# A table of crystals that contain oxygen with their density and mean nearest-neighbour distance

Below are 13 crystals that contain oxygen. Their density and mean nearest-neighbour distance come from PET-MAD-S 1.6 calculations carried out in UPET.

```
crystal     structure  density (g/cm³)  mean nearest-neighbour distance (Å)
GaPb2SbO6      P4/mmm            9.271                                2.108
LuYO3           P-3m1            7.904                                2.243
ScTaO4          P-4m2            7.628                                2.008
HfTiO4           Pmmm            6.967                                2.002
ZnCdSnO4         Imma            6.700                                2.053
Zr3O              R32            6.676                                2.272
WMoO6            P4cc            5.710                                1.802
Li2Co3SbO8       R-3m            5.429                                1.923
Li2TaNbO6          C2            5.384                                1.983
MgCo2O4          Pmmn            5.174                                1.909
Mg2SnO4        spinel            4.877                                2.001
SiSbAsO7         P6_3            4.063                                1.738
Si3GeO8            C2            2.740                                1.626
```

Crystals with a larger mean nearest-neighbour distance mostly have a higher density as well. Mg2SnO4 and WMoO6 go against this tendency: Mg2SnO4 has the larger mean nearest-neighbour distance (2.001 Å against 1.802 Å), yet its density, 4.877 g/cm³, is lower than that of WMoO6, 5.710 g/cm³. Zr3O has the largest mean nearest-neighbour distance in the table, 2.272 Å, and Si3GeO8 the smallest, 1.626 Å. ScTaO4 and Mg2SnO4 have nearly the same mean nearest-neighbour distance, 2.008 Å and 2.001 Å, but clearly different densities, 7.628 g/cm³ and 4.877 g/cm³.